**Calculated change in volume per atom, gap between filled and empty levels and distance to the site's neighbours for carbon-doped crystals**

We look at 9 carbon-doped crystals. Their change in volume per atom, gap between filled and empty levels and distance to the site's neighbours were calculated with r2SCAN. The code was GPAW 26.7.0.

```
crystal   crystal structure                     defect  change in volume (%)  gap between filled and empty levels (eV)  mean distance to neighbours (Å)
AlAs            zinc blende  C-doped, cell of 32 atoms                  −4.0                                     0.000                             2.00
BN                 wurtzite  C-doped, cell of 36 atoms                   0.9                                     0.000                             1.58
SiGe7                  Amm2  C-doped, cell of 32 atoms                  −3.8                                     0.000                             2.09
SiGe               wurtzite  C-doped, cell of 48 atoms                  −2.8                                     0.581                             2.01
OsAs2                  Pnnm  C-doped, cell of 24 atoms                  −1.5                                     0.000                             2.33
Si3N4                 I-43d  C-doped, cell of 28 atoms                   1.2                                     1.666                             1.82
Si3Ge3N8                 R3  C-doped, cell of 28 atoms                   1.2                                     1.612                             1.87
Si2GeN4                Imma  C-doped, cell of 28 atoms                   1.2                                     0.085                             1.95
Ge3N4                 I-43d  C-doped, cell of 28 atoms                   1.1                                     1.634                             1.91
```

Group the crystals. 5 of them contain nitrogen, with a mean change in volume per atom of 1.1 %. The others give a mean of −3.0 %. Crystals with a larger change in volume per atom mostly have a larger gap between filled and empty levels as well. Compare C-doped BN with C-doped SiGe. C-doped BN has the larger change in volume per atom: 0.9 % against −2.8 %. Its gap between filled and empty levels is smaller, though: 0.000 eV against 0.581 eV.